### The density, band gap and volume per atom of crystals of space group P4/mmm as calculated

Below are 9 crystals of space group P4/mmm with their density, band gap and volume per atom. All values are calculated, with SCAN in GPAW 26.7.0.

| crystal | density (g/cm³) | band gap (eV) | volume per atom (Å³) |
|---|---|---|---|
| CsRbI2 | 3.6 | 4.317 | 54.366 |
| GeSnSe2 | 5.9 | 0.000 | 24.632 |
| GaSb | 6.9 | 0.000 | 23.189 |
| GaAs | 6.2 | 0.000 | 19.380 |
| Li4SeS | 2.3 | 3.466 | 16.667 |
| GaP | 5.2 | 0.000 | 16.039 |
| TiRh | 8.5 | 0.000 | 14.645 |
| TaPbNO2 | 10.9 | 0.696 | 13.245 |
| CuPt | 16.3 | 0.000 | 13.203 |

In most pairs of crystals, the one with the higher density has the smaller volume per atom. One deviation concerns GeSnSe2 and Li4SeS: with 5.9 g/cm³ against 2.3 g/cm³, GeSnSe2 has the higher density, yet its volume per atom, 24.632 Å³, is larger than the 16.667 Å³ of Li4SeS. I find GeSnSe2 to be denser than Li4SeS despite its larger volume per atom. Its atoms are heavier on average (87.3 u against 23.1 u), and that accounts for the difference. I find another exception in GaSb versus GaP. The density is higher for GaSb, 6.9 g/cm³ against 5.2 g/cm³, but the volume per atom of GaSb (23.189 Å³) is larger than that of GaP (16.039 Å³). Although the atoms of GaSb take up more room than those of GaP, GaSb has the higher density, because its mean atomic mass is 95.7 u compared with 50.3 u. The volume per atom ranges from 13.203 Å³ for CuPt to 54.366 Å³ for CsRbI2.